**Calculated density of states near the Fermi level, Fermi velocity and formation energy of crystals of space group R3m**

We consider here 9 crystals of space group R3m, whose density of states near the Fermi level, Fermi velocity and formation energy were computed with PBE in VASP 6.6.1 and are listed in the table that follows. The column giving the mean atomic mass is derived from the formula, not from the calculations.

```json
[
  {"crystal": "GaAuSe2", "DOS within 0.2 eV of the Fermi level (states/eV per atom)": 0.2, "mean Fermi velocity (×10⁵ m/s)": 3.504, "mean atomic mass (u)": 106, "formation energy (eV/atom)": -0.26},
  {"crystal": "GePbBiP", "DOS within 0.2 eV of the Fermi level (states/eV per atom)": 0.4, "mean Fermi velocity (×10⁵ m/s)": 6.843, "mean atomic mass (u)": 130, "formation energy (eV/atom)": 0.33},
  {"crystal": "TiMoC", "DOS within 0.2 eV of the Fermi level (states/eV per atom)": 0.7, "mean Fermi velocity (×10⁵ m/s)": 2.553, "mean atomic mass (u)": 52, "formation energy (eV/atom)": -0.44},
  {"crystal": "InAuTeSe", "DOS within 0.2 eV of the Fermi level (states/eV per atom)": 0.2, "mean Fermi velocity (×10⁵ m/s)": 4.269, "mean atomic mass (u)": 130, "formation energy (eV/atom)": -0.26},
  {"crystal": "ZrNbSiGe", "DOS within 0.2 eV of the Fermi level (states/eV per atom)": 0.6, "mean Fermi velocity (×10⁵ m/s)": 3.538, "mean atomic mass (u)": 71, "formation energy (eV/atom)": -0.46},
  {"crystal": "HfAlSiC", "DOS within 0.2 eV of the Fermi level (states/eV per atom)": 0.4, "mean Fermi velocity (×10⁵ m/s)": 5.120, "mean atomic mass (u)": 61, "formation energy (eV/atom)": -0.28},
  {"crystal": "CrCuAsI", "DOS within 0.2 eV of the Fermi level (states/eV per atom)": 0.2, "mean Fermi velocity (×10⁵ m/s)": 2.060, "mean atomic mass (u)": 79, "formation energy (eV/atom)": 0.10},
  {"crystal": "TiRuCN", "DOS within 0.2 eV of the Fermi level (states/eV per atom)": 0.7, "mean Fermi velocity (×10⁵ m/s)": 2.443, "mean atomic mass (u)": 44, "formation energy (eV/atom)": -0.41},
  {"crystal": "BaHfSiCl", "DOS within 0.2 eV of the Fermi level (states/eV per atom)": 0.5, "mean Fermi velocity (×10⁵ m/s)": 3.978, "mean atomic mass (u)": 95, "formation energy (eV/atom)": -0.72}
]
```

No crystal in the table exceeds GePbBiP in formation energy (0.33 eV/atom), and none falls below BaHfSiCl (-0.72 eV/atom). In most cases, the crystal with the higher formation energy of a given pair is the one with the lower density of states near the Fermi level. Compare GePbBiP with GaAuSe2: the formation energy is higher for GePbBiP (0.33 eV/atom, against -0.26 eV/atom), whereas the density of states near the Fermi level is higher (0.4 states/eV per atom, against 0.2 states/eV per atom). If one separates the 3 crystals that contain silicon from the others, the mean formation energy is -0.49 eV/atom in the first group and -0.16 eV/atom in the second.